### Computed density of states near the Fermi level and maximum atomic spin moment for films that contain platinum

We collect here the density of states near the Fermi level and maximum atomic spin moment of 10 films that contain platinum. LDA calculations in FLEUR MaX-R8.1 provide every value. All calculations start from structures that PBEsol had already relaxed.

| crystal | crystal structure | film | DOS within 0.2 eV of the Fermi level (states/eV per atom) | max. spin moment of an atom (μB) |
|---|---|---|---|---|
| NiPt2(0001) | CdI2 type | 12.9 Å | 1.7 | 0.86 |
| FePt2Ru(110) | – | 8 Å, Ru at the surface | 1.6 | 2.54 |
| AlCo2Pt(110) | – | 8 Å, Pt at the surface | 1.3 | 1.23 |
| FeCoPt2(110) | – | 8 Å, Co at the surface | 1.2 | 2.84 |
| FePt(110) | P4/mmm | 7.6 Å | 1.2 | 2.99 |
| CoNiPt(0001) | – | 12 Å, Pt at the surface | 1.2 | 1.75 |
| Fe3Ni5Pt2(101) | – | 10 Å, Pt at the surface | 0.9 | 2.62 |
| CrPtSbAs(10-10) | – | 7 Å, As at the surface | 0.6 | 2.90 |
| CrPtBiSb(10-10) | – | 7 Å, Bi at the surface | 0.6 | 2.90 |
| CrPtSb2(10-10) | – | 7 Å, Sb at the surface | 0.5 | 2.90 |

A higher density of states near the Fermi level usually goes with a smaller maximum atomic spin moment, although the trend is not strict. Compare FePt(110) with Fe3Ni5Pt2(101): the density of states near the Fermi level of FePt(110), 1.2 states/eV per atom, exceeds that of Fe3Ni5Pt2(101), 0.9 states/eV per atom, yet the maximum atomic spin moment of FePt(110), 2.99 μB, is larger than the 2.62 μB of Fe3Ni5Pt2(101). Of the crystals in the table, 3 contain nickel. Their mean maximum atomic spin moment is 1.74 μB, against 2.61 μB for the remainder.